For 9 point defects in crystals that contain oxygen, the table gives the gap between filled and empty levels, maximum atomic spin moment and distance to the site's neighbours as calculated with PBE in GPAW.

| crystal | crystal structure | defect | gap between filled and empty levels (eV) | max. spin moment of an atom (μB) | mean distance to neighbours (Å) |
|---|---|---|---|---|---|
| Si2N2O | Cmc2_1 | As-doped, cell of 30 atoms | 0.85 | 0.3 | 2.2962 |
| SnO2 | – | 25% In, sheet | 0.00 | 0.1 | 2.1815 |
| Zr3HfO8 | Pmm2 | 12.5% F | 0.00 | 0.2 | 2.1422 |
| YMn2O4 | C2/c | 25% Fe | 0.00 | 4.3 | 2.0174 |
| BiFeO3 | R3c | Mn-doped, cell of 30 atoms | 0.19 | 3.7 | 2.0138 |
| LaYO3 | P3m1 | 25% Ti, −1.2% biaxial strain in the (0001) plane | 0.26 | 0.3 | 1.9033 |
| CaV2O6 | C2/m | 16.7% Mo | 0.00 | 0.4 | 1.8834 |
| SiGeO4 | C2 | 4.17% N | 1.17 | 0.3 | 1.7116 |
| GeO2 | P4_12_12 | B-doped, cell of 24 atoms | 0.34 | 0.2 | 1.4723 |

Of all entries, YMn2O4 with 25% Fe has the largest maximum atomic spin moment and SnO2 with 25% In the smallest maximum atomic spin moment, with 4.3 μB and 0.1 μB. The maximum atomic spin moment and the distance to the site's neighbours show no clear relation in this table.